# Computed net spin moment per atom, mean nearest-neighbour distance and band gap for crystals that contain oxygen

For 13 crystals that contain oxygen, we calculated the net spin moment per atom, mean nearest-neighbour distance and band gap with PBE, using VASP, and the results are collected in the table below. The mean atomic mass is included for reference and is obtained from the formula alone, not from the calculations.

```
crystal             structure  mean atomic mass (u)  net moment per atom (μB)  mean nearest-neighbour distance (Å)  band gap (eV)
Cs6CdNiO2               P-6m2                   100                      0.01                               3.1250           0.00
Mg7CuO8                  P2/m                    23                      0.06                               2.0820           0.00
La3Al2FeO9             P4/mmm                    45                      0.16                               2.0624           0.00
CoO                     I-4m2                    37                      0.00                               1.9444           0.00
BaVO3        cubic perovskite                    47                      0.07                               2.1394           0.00
TaRuGePbO6              F-43m                    66                      0.10                               2.1600           0.00
TiFeO3                    R32                    30                      0.80                               1.9904           0.00
Sr2Fe2S2OF2            I4/mmm                    45                      0.87                               2.3607           0.00
VO2                    P3_121                    28                      0.33                               1.7799           0.00
Co2SiO4                spinel                    30                      0.86                               1.7878           0.00
TiNbMo2O8                Pmmm                    38                      0.04                               1.9898           0.00
CoNi2TeO6                  R3                    40                      0.30                               2.0131           0.00
CdCu5O6                  P3m1                    44                      0.16                               1.9739           0.00
```

The mean nearest-neighbour distance and the mean atomic mass largely move together, so a larger mean nearest-neighbour distance mostly comes with a higher mean atomic mass. Compare Mg7CuO8 with CdCu5O6. The mean nearest-neighbour distance is larger for Mg7CuO8 (2.0820 Å against 1.9739 Å), but the mean atomic mass of Mg7CuO8 is lower (23 u against 44 u). The largest mean nearest-neighbour distance in the table belongs to Cs6CdNiO2 (3.1250 Å), and the smallest belongs to VO2 (1.7799 Å).

Measured band gaps are usually larger than those obtained with PBE.